## Lattice parameter a and density of crystals with the cubic perovskite structure

The table holds 6 crystals with the cubic perovskite structure with their lattice parameter a and density, all calculated with r2SCAN+D3(BJ) using the unnamed plane-wave code.

| crystal | a (Å) | density (g/cm³) |
|---|---|---|
| RbWO3 | 3.960 | 8.487 |
| RbTaO3 | 4.023 | 8.017 |
| KWO3 | 3.915 | 7.498 |
| NaWO3 | 3.869 | 7.306 |
| LiWO3 | 3.855 | 6.920 |
| SrTiO3 | 3.895 | 5.157 |

Of all rows, RbTaO3 shows the largest lattice parameter a, at 4.023 Å. The smallest lattice parameter a belongs to LiWO3, at 3.855 Å. Where the lattice parameter a is larger, the density is usually higher too. The rule is not strict. I note RbTaO3 as an exception. Against RbWO3, it has the larger lattice parameter a (4.023 Å against 3.960 Å), while its density is lower (8.017 g/cm³ against 8.487 g/cm³). Replacing one element by the next in its group, LiWO3 3.855 Å, NaWO3 3.869 Å, KWO3 3.915 Å, RbWO3 3.960 Å, raises the lattice parameter a each time.